Crystals of four elements: calculated minimum direct gaps

The following table gives the minimum direct gaps for 11 crystals of four elements. These values come from HSE06@PBE calculations carried out in GPAW. The calculations start from structures previously relaxed with PBEsol. No calculation enters the mean atomic mass, which is fixed by the chemical formula.

| crystal | mean atomic mass (u) | minimum direct gap (eV) |
|---|---|---|
| CaMgSO (R3m) | 28.11 | 3.30 |
| SrZrAl2O6 (R32) | 32.88 | 5.55 |
| Mg2HfSiO6 (Cc) | 35.12 | 6.63 |
| LaYAl2O6 (P-3m1) | 37.78 | 5.46 |
| Sr3ZnHF7 (Amm2) | 38.52 | 4.22 |
| NaLaMoO5 (P4/nmm) | 42.23 | 4.95 |
| Ca2ZnWO6 (Fm-3m) | 42.54 | 4.89 |
| K3Ta2NbO9 (P4/mmm) | 47.74 | 4.13 |
| K2Na2I2O (I4/mmm) | 56.28 | 2.99 |
| Zn2Al3InSe8 (C2) | 68.45 | 2.68 |
| CdBiS2Cl (Pnma) | 84.19 | 2.89 |

Crystals with a larger minimum direct gap tend to have a lower mean atomic mass. Compared with CaMgSO, NaLaMoO5 has a larger minimum direct gap (4.95 eV against 3.30 eV) but a higher mean atomic mass (42.23 u against 28.11 u), contrary to the trend. Averaged over the 8 crystals that contain oxygen, the minimum direct gap is 4.74 eV, against 3.26 eV for the other crystals. The minimum direct gap spans from 2.68 eV for Zn2Al3InSe8 to 6.63 eV for Mg2HfSiO6.